Values of mean nearest-neighbour distance and surface energy were computed with PET-MAD-S 1.6 in UPET for 10 films with (001) faces that contain phosphorus. They are listed below.

```
crystal     crystal structure    film  mean nearest-neighbour distance (Å)  surface energy (J/m²)
ScP(001)            rock salt  10.5 Å                               2.6210                  0.863
ZrVP(001)                Pnma   3.9 Å                               2.4851                  2.351
TaFeP(001)               Pnma   6.9 Å                               2.3316                  3.083
MnP(001)                 Pnma   5.8 Å                               2.2328                  2.531
ZnP2(001)            P4_32_12  18.4 Å                               2.2301                  0.635
RuP4(001)                 P-1  11.7 Å                               2.2184                  1.482
SiP2(001)                Pa-3  11.4 Å                               2.2148                  0.579
NaPF6(001)              Fm-3m  11.7 Å                               1.6893                  0.161
BiPO4(001)               Cmcm   7.2 Å                               1.6649                  0.379
AlPO4(001)               P2_1   4.5 Å                               1.5644                  0.547
```

With 2.6210 Å, ScP(001) has the largest mean nearest-neighbour distance in the table, while AlPO4(001) has the smallest, 1.5644 Å. There is a tendency for the surface energy to be higher in crystals whose mean nearest-neighbour distance is larger. One exception is ScP(001). Its mean nearest-neighbour distance is larger than that of MnP(001) (2.6210 Å against 2.2328 Å), but its surface energy, 0.863 J/m², is lower than that of MnP(001), 2.531 J/m². MnP(001) and ZnP2(001) differ little in mean nearest-neighbour distance (2.2328 Å against 2.2301 Å) but clearly in surface energy (2.531 J/m² against 0.635 J/m²).